**Calculated lattice parameter a, elastic constant C44, Young's modulus and elastic constant C12 of crystals of space group P3m1 that contain carbon**

This exercise uses calculated data for 10 crystals of space group P3m1 that contain carbon. The table gives lattice parameter a, elastic constant C44, Young's modulus and elastic constant C12, obtained with PET-OMat-S in UPET 0.3.1.

| crystal | a (Å) | C44 (GPa) | Young's modulus (GPa) | C12 (GPa) |
|---|---|---|---|---|
| TiSnPbC | 3.511 | 21.7 | 74 | 44 |
| TaRuCN | 2.972 | 24.9 | 135 | 181 |
| TiCrSiC3 | 3.176 | 34.7 | 166 | 115 |
| ZrMo2CN2 | 3.121 | 47.3 | 209 | 183 |
| Si3Ge2C | 3.668 | 52.9 | 132 | 53 |
| NbSi4C5 | 3.133 | 59.5 | 272 | 90 |
| Ti4MoAs4C | 3.257 | 82.0 | 156 | 86 |
| Si3Sn2C5 | 3.299 | 105.6 | 298 | 77 |
| ZrHfCN | 3.229 | 117.0 | 357 | 132 |
| WMoSiC | 2.967 | 200.2 | 355 | 192 |

- The elastic constant C12 and the lattice parameter a are roughly opposed here. A higher elastic constant C12 generally comes with a smaller lattice parameter a.
- ZrHfCN and NbSi4C5 run against this tendency. Although ZrHfCN has the higher elastic constant C12 (132 GPa, compared with 90 GPa for NbSi4C5), its lattice parameter a of 3.229 Å is larger than the 3.133 Å of NbSi4C5.
- Of all the crystals, WMoSiC has the highest elastic constant C12, with 192 GPa. At the other end stands TiSnPbC, with 44 GPa.